# Films that contain boron: electron affinity, minimum direct gap and ionisation energy

The electron affinity, minimum direct gap and ionisation energy of 15 films that contain boron in this table come from r2SCAN calculations in VASP.

| crystal | crystal structure | film | electron affinity (eV) | minimum direct gap (eV) | ionisation energy (eV) |
|---|---|---|---|---|---|
| BN(110) | zinc blende | 15.3 Å | 3.79 | 3.7 | 6.91 |
| Al2GaB3N6(10-10) | P31m | 12.8 Å | 2.18 | 3.0 | 5.13 |
| ZrBN2Cl(100) | I-4m2 | 7.8 Å | 3.93 | 2.8 | 6.65 |
| AlBN2(010) | Pmc2_1 | 10.1 Å | 2.87 | 2.6 | 5.41 |
| BSbO4(110) | I4_1/amd | 4.4 Å | 6.39 | 2.0 | 8.42 |
| RbBSe3(001) | P2_1/c | 8.9 Å | 2.84 | 2.0 | 4.80 |
| BSb(110) | zinc blende | 3.7 Å | 4.06 | 1.9 | 5.03 |
| Ga2BSbAs2(11-20) | P3m1 | 7.8 Å | 4.17 | 1.3 | 5.09 |
| B2Te5(100) | I4/m | 7.6 Å | 4.06 | 1.1 | 5.10 |
| AlBSbN(11-20) | P3m1 | 5.1 Å | 4.33 | 0.7 | 4.62 |
| Al2InBP4(11-20) | P3m1 | 5.6 Å | 4.66 | 0.7 | 5.25 |
| InBSb2(11-20) | P3m1 | 8.1 Å | 4.25 | 0.7 | 4.62 |
| Al2BAs3(010) | Imm2 | 5.7 Å | 4.46 | 0.6 | 4.73 |
| AlInBSb3(010) | Cm | 6.2 Å | 4.65 | 0.5 | 4.92 |
| Ga4BSb2As3(11-20) | R3m | 6.0 Å | 4.84 | 0.3 | 5.08 |

Minimum direct gap ranges from 0.3 eV for Ga4BSb2As3(11-20) to 3.7 eV for BN(110). A smaller electron affinity is mostly found in crystals whose minimum direct gap is larger. Compare BSbO4(110) and InBSb2(11-20): the minimum direct gap is larger for BSbO4(110) (2.0 eV, against 0.7 eV), but the electron affinity is larger (6.39 eV, against 4.25 eV). Split by whether they contain nitrogen, the crystals give mean minimum direct gap values of 2.6 eV (5 crystals) and 1.1 eV (the rest).